Values of net spin moment per atom, formation energy and density of states near the Fermi level for 8 crystals of space group P4/mmm are given below. They were computed with SIESTA 5.4.2 using PBEsol.

```
crystal	net moment per atom (μB)	formation energy (eV/atom)	DOS within 0.2 eV of the Fermi level (states/eV per atom)
Mn4Co3Pt	2.11	-0.05	0.739
SrTi3O6	0.18	-3.00	0.448
Mg2VFeO6	0.24	-2.13	0.264
MnFe3	1.81	0.05	0.983
Co5NiRu2	0.79	0.12	1.325
CoNi	1.17	0.00	1.104
MnFe6Pt	2.08	0.02	1.023
Fe5Co2NiPt2	1.84	-0.08	0.784
```

Of all entries, Co5NiRu2 has the highest density of states near the Fermi level, at 1.325 states/eV per atom, and Mg2VFeO6 the lowest, at 0.264 states/eV per atom. A higher formation energy mostly goes with a higher density of states near the Fermi level. MnFe3 and CoNi do not follow this tendency. The formation energy of MnFe3 is higher (0.05 eV/atom vs. 0.00 eV/atom), yet its density of states near the Fermi level is lower than that of CoNi (0.983 states/eV per atom vs. 1.104 states/eV per atom).